## Computed Fermi velocity and density of states near the Fermi level across crystals that contain carbon

For this table we calculated the Fermi velocity and density of states near the Fermi level of 7 crystals that contain carbon, using LDA+SOC as implemented in GPAW 26.7.0. The structures used here were relaxed beforehand with r2SCAN. The mean atomic mass is not a calculated result. It follows directly from the formula.

| crystal | structure | mean atomic mass (u) | mean Fermi velocity (×10⁵ m/s) | DOS within 0.2 eV of the Fermi level (states/eV per atom) |
|---|---|---|---|---|
| Ge3C | P3m1 | 57.5 | 4.4 | 0.189 |
| Ta2C | CdI2 type | 124.6 | 3.3 | 0.208 |
| NbC | rock salt | 52.5 | 8.0 | 0.372 |
| Mo2BC | R-3m | 53.7 | 4.0 | 0.382 |
| Nb2C | CdI2 type | 65.9 | 2.9 | 0.486 |
| V2C | CdI2 type | 38.0 | 2.1 | 0.568 |
| Sc2C | CdI2 type | 34.0 | 2.1 | 0.946 |

- There is a general trend in the table for the density of states near the Fermi level to be lower where the Fermi velocity is higher.
- The trend does not hold for NbC and Ge3C. NbC has a higher Fermi velocity than Ge3C (8.0 ×10⁵ m/s and 4.4 ×10⁵ m/s). Its density of states near the Fermi level of 0.372 states/eV per atom is still higher than the 0.189 states/eV per atom of Ge3C.
- In the series V2C 2.1 ×10⁵ m/s, Nb2C 2.9 ×10⁵ m/s, Ta2C 3.3 ×10⁵ m/s, only one element changes, moving down its group, and the Fermi velocity rises at each step.